The table below gives the band gap and volume per atom of 16 crystals of space group Cm that contain arsenic. All values were calculated with PBEsol in the unnamed code.

| crystal | band gap (eV) | volume per atom (Å³) |
|---|---|---|
| Nb8As3P5 | 0.00 | 16.14 |
| AlGa3In2SbAs5 | 0.00 | 25.42 |
| Ta2As3P | 0.00 | 17.17 |
| Al2Ga2AsP3 | 1.38 | 20.87 |
| CuAgSi4As6 | 0.00 | 21.22 |
| AlIn5As2N4 | 0.00 | 18.20 |
| Al2In3SbAs4 | 0.25 | 27.13 |
| Ga6Sb3As2P | 0.00 | 25.00 |
| AlGa3SbAs2P | 0.39 | 23.42 |
| AlGa4SbAs3P | 0.48 | 23.25 |
| Al2InSb2As | 0.54 | 28.52 |
| AlGaInAs3 | 0.52 | 24.41 |
| AlGa2InBi3As | 0.00 | 30.74 |
| AlGa2InAs4 | 0.36 | 24.01 |
| Zn3In3As2PTe3 | 0.32 | 27.60 |
| AlGa2InAsP3 | 1.23 | 22.01 |

- Knowing the volume per atom of a crystal in this table tells little about its band gap.
- Averaged over the 11 crystals that contain aluminium, the band gap is 0.47 eV. The remaining crystals give a mean of 0.06 eV.
- Compare Al2Ga2AsP3 and CuAgSi4As6. Their volume per atom is close (20.87 Å³ against 21.22 Å³), their band gap is not (1.38 eV against 0.00 eV).